**Crystals that contain phosphorus: densities of states near the Fermi level**

The table below lists densities of states near the Fermi level for 10 crystals that contain phosphorus, calculated with LDA in GPAW. Before these calculations, all structures were relaxed with PBEsol. The mean atomic mass is not a calculated result. It follows directly from the formula.

\begin{tabular}{lrrr}
\hline
crystal & structure & mean atomic mass (u) & DOS within 0.2 eV of the Fermi level (states/eV per atom) \\
\hline
Rh4AsP & R-3m & 86.26 & 0.336 \\
In3AsPN & P3m1 & 77.39 & 0.123 \\
GaSbP2 & R3m & 63.36 & 0.161 \\
InSb2P3 & P-6m2 & 75.21 & 0.346 \\
BaFe2AsP & I4mm & 70.98 & 0.575 \\
CoP4 & Immm & 36.57 & 0.460 \\
In2B2AsP3 & Pmm2 & 52.39 & 0.081 \\
Al4P2TeSe & Fmm2 & 47.06 & 0.308 \\
TaGaP & P-62m & 93.88 & 0.463 \\
Ga2InBi2P & I-4m2 & 117.20 & 0.157 \\
\hline
\end{tabular}

There is no clear link between mean atomic mass and density of states near the Fermi level in this set.

These results say nothing about whether every one of these crystals can actually be made, and some are known only from calculations.